### Minimum direct gap, ionisation energy and electron affinity of films with (110) faces

For 10 films with (110) faces, the minimum direct gap, ionisation energy and electron affinity were computed at the r2SCAN level in the unnamed code and are listed here. The crystal structures had been relaxed with PBEsol before these calculations.

```
crystal         crystal structure                    film  minimum direct gap (eV)  ionisation energy (eV)  electron affinity (eV)
TiO2(110)                       –  10 Å, O at the surface                      1.8                   7.757                   5.997
Ge3Sn(110)                   C2/m         4.0 Å, H-capped                      2.5                   5.575                   3.086
GaCuSe2(110)                I-42d                   5.9 Å                      1.1                   5.476                   4.708
CdTe(110)             zinc blende                   6.9 Å                      2.0                   5.457                   3.501
Ga2AsP(110)                 I-42d                   9.8 Å                      1.5                   5.350                   4.264
PbSe(110)               rock salt                   4.4 Å                      2.1                   4.990                   3.119
Mg3ZnO4(110)               P4/mmm                   8.5 Å                      3.5                   4.962                   1.928
AlGaInAs3(110)             C222_1                  11.0 Å                      0.5                   4.681                   4.220
Pb4TeSe2S(110)               P4mm                   6.1 Å                      1.4                   4.411                   3.061
Ca3CdO4(110)               P4/mmm                  11.9 Å                      2.7                   4.263                   1.881
```

Crystals with a higher ionisation energy mostly had a larger electron affinity as well, though not in every case. Comparing Ge3Sn(110) with Ga2AsP(110) gave an exception. Ge3Sn(110) had a higher ionisation energy, 5.575 eV against 5.350 eV, and still an electron affinity that was smaller, 3.086 eV against 4.264 eV. Another case that did not fit was PbSe(110) compared with AlGaInAs3(110). With 4.990 eV, PbSe(110) had the higher ionisation energy of the two (AlGaInAs3(110): 4.681 eV). Its electron affinity, however, was smaller, with 3.119 eV for PbSe(110) and 4.220 eV for AlGaInAs3(110).